# Maximum gap near the Fermi level, maximum atomic spin moment and distance to the site's neighbours of point defects in crystals that contain carbon

Below are the maximum gap near the Fermi level, maximum atomic spin moment and distance to the site's neighbours of 7 point defects in crystals that contain carbon. The calculations used r2SCAN as implemented in the unnamed code.

| crystal | crystal structure | defect | max. gap near the Fermi level (eV) | max. spin moment of an atom (μB) | mean distance to neighbours (Å) |
|---|---|---|---|---|---|
| B4C | R-3m | N-doped, cell of 60 atoms | 0.85 | 0.37 | 1.3015 |
| LiC2O2 | C2/m | P-doped, cell of 50 atoms | 1.17 | 0.14 | 1.5178 |
| SiC | zinc blende | 12.5% V | 1.49 | 0.84 | 1.9536 |
| AgCSN | C2/c | Sb-doped, cell of 32 atoms | 1.80 | 0.13 | 2.1082 |
| Al4CO4 | Cmc2_1 | 6.25% Pb | 1.84 | 0.34 | 2.2763 |
| MgCN2 | P6_3/mmc | Sb-doped, cell of 72 atoms | 2.25 | 0.31 | 2.4796 |
| LaCO | C2/m | Gd-doped, cell of 24 atoms | 3.33 | 6.93 | 2.3378 |

The maximum gap near the Fermi level ranges from 0.85 eV for N-doped B4C to 3.33 eV for Gd-doped LaCO. Compared pair by pair, the crystal whose distance to the site's neighbours is larger usually has the larger maximum gap near the Fermi level too. The tendency does not hold for Sb-doped MgCN2 and Gd-doped LaCO. Although Sb-doped MgCN2 has a larger distance to the site's neighbours (2.4796 Å against 2.3378 Å), its maximum gap near the Fermi level of 2.25 eV is smaller than the 3.33 eV of Gd-doped LaCO.